The numbers in this table are calculated, not measured: formation energy, mean nearest-neighbour distance and density for 12 crystals of space group Cm, from PET-MAD-S 1.6 runs in UPET. The column for mean atomic mass is just taken from the formula, no calculation involved.

| crystal | formation energy (eV/atom) | mean nearest-neighbour distance (Å) | density (g/cm³) | mean atomic mass (u) |
|---|---|---|---|---|
| In8Ag6BiSb | 0.0152 | 2.864 | 8.3 | 118.53 |
| InAg3 | 0.0054 | 2.877 | 9.7 | 109.61 |
| Al2GaSb3 | -0.2502 | 2.669 | 4.6 | 81.49 |
| NbWSi3Ge | -0.2954 | 2.632 | 8.4 | 72.27 |
| Ge2Bi2S5 | -0.3121 | 2.492 | 5.1 | 80.39 |
| Zn5HgTe6 | -0.5277 | 2.657 | 6.1 | 107.76 |
| Zr2HfTiSi8 | -0.5933 | 2.534 | 5.5 | 52.79 |
| Ga4Te2Se3S | -0.6541 | 2.416 | 4.7 | 80.31 |
| TaNbP4 | -0.7556 | 2.454 | 6.9 | 66.29 |
| Cd4Se3S | -0.7770 | 2.603 | 5.3 | 89.83 |
| ScAl4GaN6 | -1.4926 | 1.907 | 3.8 | 25.55 |
| Sc4AlInN6 | -1.6520 | 2.153 | 5.1 | 33.81 |

The mean nearest-neighbour distance of InAg3 is largest in the table at 2.877 Å, while that of ScAl4GaN6 is smallest at 1.907 Å. On the whole, crystals with a higher formation energy also have a larger mean nearest-neighbour distance, though not every pair follows this. Compare Ge2Bi2S5 with Cd4Se3S: formation energy is -0.3121 eV/atom and -0.7770 eV/atom, mean nearest-neighbour distance is 2.492 Å and 2.603 Å. So Ge2Bi2S5 has the higher formation energy but the smaller mean nearest-neighbour distance.